## Debye temperature and Young's modulus of crystals of 5 elements

The table below lists Debye temperature and Young's modulus for 16 crystals of 5 elements, calculated with MACE-MPA-0 in MACE 0.3.16.

| crystal | structure | elastic Debye temperature (K) | Young's modulus (GPa) |
|---|---|---|---|
| Zn3CdSi2Ge2O12 | P1 | 659.40 | 278.31 |
| CsRbK2Nb4O12 | I4/mmm | 611.41 | 252.70 |
| ScAl6Ga4InN12 | P1 | 658.73 | 234.40 |
| KSrZrNbO6 | P4_2/mmc | 589.52 | 223.29 |
| SiGeSnPbO8 | Pmmm | 519.48 | 216.51 |
| BaSrZrRuO6 | F-43m | 487.91 | 197.75 |
| Hf4Si2GeSnO16 | P-4m2 | 471.14 | 196.37 |
| ZrHfCo4SiGe3 | Amm2 | 398.81 | 193.14 |
| BaNaTiBiO6 | F-43m | 478.42 | 186.26 |
| MgZnAl3InO8 | Cm | 591.81 | 184.87 |
| SrZrNbPbO6 | P2/m | 407.12 | 155.40 |
| Al2GaBP3N | Amm2 | 476.32 | 105.76 |
| Al2In2CdHgO8 | Pm | 335.13 | 100.77 |
| AlGa2BP3N | Pm | 428.82 | 100.23 |
| Mg2Zn2SiGeS8 | C2/m | 334.13 | 63.78 |
| Zn6Cd6Te2SeS9 | P31m | 231.47 | 51.17 |

Values of Young's modulus range from 51.17 GPa for Zn6Cd6Te2SeS9 to 278.31 GPa for Zn3CdSi2Ge2O12. In most pairs of crystals, the one with the higher Debye temperature also has the higher Young's modulus. Al2GaBP3N and ZrHfCo4SiGe3 run against this tendency. Al2GaBP3N has the higher Debye temperature, 476.32 K against 398.81 K, yet its Young's modulus is lower: 105.76 GPa against 193.14 GPa. The same deviation appears for MgZnAl3InO8 and BaSrZrRuO6. With 591.81 K against 487.91 K, the Debye temperature of MgZnAl3InO8 is higher. Its Young's modulus, 184.87 GPa, is nevertheless lower than that of BaSrZrRuO6, 197.75 GPa. Mean Young's modulus is 199.22 GPa for the 10 crystals that contain oxygen and 124.75 GPa for the rest.